In VASP 6.6.1, with PBE, the volume per atom and density were calculated for 7 crystals that contain carbon, and the table reports the results. Mean atomic masses in the table follow directly from the formulas and are not results of the calculations. Densities here may be slightly too low, since PBE usually gives volumes slightly larger than measured.

| crystal | structure | volume per atom (Å³) | density (g/cm³) | mean atomic mass (u) |
|---|---|---|---|---|
| Ta3GaC3 | Pm-3m | 12.48 | 12.3 | 92.7 |
| RuC2 | I4/mmm | 8.52 | 8.1 | 41.7 |
| Nb3C4 | Pm-3m | 12.08 | 6.4 | 46.7 |
| Fe2C3 | P-3m1 | 7.91 | 6.2 | 29.5 |
| ZrC3 | R32 | 11.29 | 4.7 | 31.8 |
| Ti4C3 | R3m | 12.64 | 4.3 | 32.5 |
| Si6C | R-3 | 16.94 | 2.5 | 25.8 |

The highest density in the table belongs to Ta3GaC3 (12.3 g/cm³), the lowest to Si6C (2.5 g/cm³). Crystals with a higher mean atomic mass mostly have a higher density as well.

An exception is Ti4C3 against Fe2C3: Ti4C3 has the higher mean atomic mass of the two (32.5 u against 29.5 u), yet its density of 4.3 g/cm³ is lower than that of Fe2C3 (6.2 g/cm³). In spite of the heavier atoms of Ti4C3, each one takes up 12.64 Å³ against 7.91 Å³ in Fe2C3, and this makes Ti4C3 the less dense crystal.